## Defect formation energy, outward shift of the neighbours and maximum shift of a host atom of point defects in crystals that contain gallium

Each of the 14 point defects in crystals that contain gallium in the table was calculated with SevenNet-l3i5 in SevenNet, and the columns give the defect formation energy, outward shift of the neighbours and maximum shift of a host atom that came out.

```json
[
  {"crystal": "GaAl3N4", "crystal structure": "Pm-3m", "defect": "Ga vacancy, cell of 31 atoms", "defect formation energy (eV)": 4.16, "mean outward shift of neighbours (Å)": 0.064, "max. shift of a host atom (Å)": 0.08},
  {"crystal": "Sc3Al4GaN8", "crystal structure": "Cm", "defect": "N vacancy (site 4 of 8), cell of 31 atoms", "defect formation energy (eV)": 4.53, "mean outward shift of neighbours (Å)": -0.018, "max. shift of a host atom (Å)": 0.07},
  {"crystal": "Ga3AlN4", "crystal structure": "P-43m", "defect": "Ga-on-Al antisite, cell of 32 atoms", "defect formation energy (eV)": 1.90, "mean outward shift of neighbours (Å)": 0.054, "max. shift of a host atom (Å)": 0.05},
  {"crystal": "InGaZnO4", "crystal structure": "R3m", "defect": "In-on-Ga antisite, cell of 28 atoms", "defect formation energy (eV)": 1.22, "mean outward shift of neighbours (Å)": 0.130, "max. shift of a host atom (Å)": 0.15},
  {"crystal": "GaMo4S8", "crystal structure": "F-43m", "defect": "Ga-on-Mo antisite, cell of 26 atoms", "defect formation energy (eV)": 1.04, "mean outward shift of neighbours (Å)": 0.034, "max. shift of a host atom (Å)": 0.19},
  {"crystal": "Ga3In2N5", "crystal structure": "R3m", "defect": "N vacancy (site 1 of 5), cell of 29 atoms", "defect formation energy (eV)": 1.26, "mean outward shift of neighbours (Å)": -0.129, "max. shift of a host atom (Å)": 0.19},
  {"crystal": "Sc2GaInO6", "crystal structure": "P-3m1", "defect": "Ga-on-Sc antisite, cell of 30 atoms", "defect formation energy (eV)": 3.62, "mean outward shift of neighbours (Å)": -0.093, "max. shift of a host atom (Å)": 0.15},
  {"crystal": "Ga2AsP", "crystal structure": "Cm", "defect": "As vacancy (site 2 of 2), cell of 31 atoms", "defect formation energy (eV)": 2.59, "mean outward shift of neighbours (Å)": -0.014, "max. shift of a host atom (Å)": 0.06},
  {"crystal": "AlGa5Se3S3", "crystal structure": "–", "defect": "Ga vacancy (next to 1 Al, 2 S and 1 Se), sheet, cell of 35 atoms", "defect formation energy (eV)": 1.83, "mean outward shift of neighbours (Å)": -0.406, "max. shift of a host atom (Å)": 1.04},
  {"crystal": "AlGa2N3", "crystal structure": "P6_3mc", "defect": "Ga vacancy (site 2 of 2), cell of 35 atoms", "defect formation energy (eV)": 7.09, "mean outward shift of neighbours (Å)": 0.216, "max. shift of a host atom (Å)": 0.22},
  {"crystal": "Sc2AlGaO6", "crystal structure": "R3", "defect": "Al vacancy, cell of 39 atoms", "defect formation energy (eV)": 10.69, "mean outward shift of neighbours (Å)": 0.224, "max. shift of a host atom (Å)": 0.25},
  {"crystal": "GaAs", "crystal structure": "zinc blende", "defect": "Ga vacancy, cell of 31 atoms", "defect formation energy (eV)": 1.42, "mean outward shift of neighbours (Å)": -0.226, "max. shift of a host atom (Å)": 0.23},
  {"crystal": "Al4Ga", "crystal structure": "C2/m", "defect": "Al vacancy (next to 9 Al and 3 Ga), cell of 34 atoms", "defect formation energy (eV)": 0.29, "mean outward shift of neighbours (Å)": -0.058, "max. shift of a host atom (Å)": 0.27},
  {"crystal": "Ga2PN", "crystal structure": "P3m1", "defect": "N vacancy (site 1 of 3), cell of 35 atoms", "defect formation energy (eV)": 1.97, "mean outward shift of neighbours (Å)": 0.039, "max. shift of a host atom (Å)": 0.46}
]
```

The maximum shift of a host atom does not follow the outward shift of the neighbours in any clear way across these crystals. The Ga vacancy in AlGa5Se3S3 has the largest maximum shift of a host atom in the table, at 1.04 Å, and the Ga-on-Al antisite in Ga3AlN4 has the smallest maximum shift of a host atom, at 0.05 Å.

The defect energies are for neutral defects, with atoms exchanged with the pure elements.